# Films that contain indium, calculated band gap and ionisation energy

We ran r2SCAN+rVV10 calculations in VASP for 6 films that contain indium and report their band gap and ionisation energy in the following table. The relaxation of the structures was carried out with LDA, before the calculations reported here.

| crystal | crystal structure | film | band gap (eV) | ionisation energy (eV) |
|---|---|---|---|---|
| InSb(110) | – | 9 Å, Sb at the surface | 0.9 | 4.77 |
| In2SbAs(110) | – | 9 Å, As at the surface | 0.9 | 4.95 |
| In2SbP(110) | – | 9 Å, P at the surface | 0.8 | 5.06 |
| InAs(110) | zinc blende | 10.7 Å | 1.0 | 5.10 |
| InBP2(11-20) | R3m | 7.2 Å | 0.7 | 5.18 |
| InTlSe2(101) | I4/mcm | 5.1 Å | 2.1 | 5.49 |

We see no clear connection between the ionisation energy and the band gap among these crystals. At the top of the range in ionisation energy sits InTlSe2(101) with 5.49 eV, and at the bottom InSb(110) with 4.77 eV.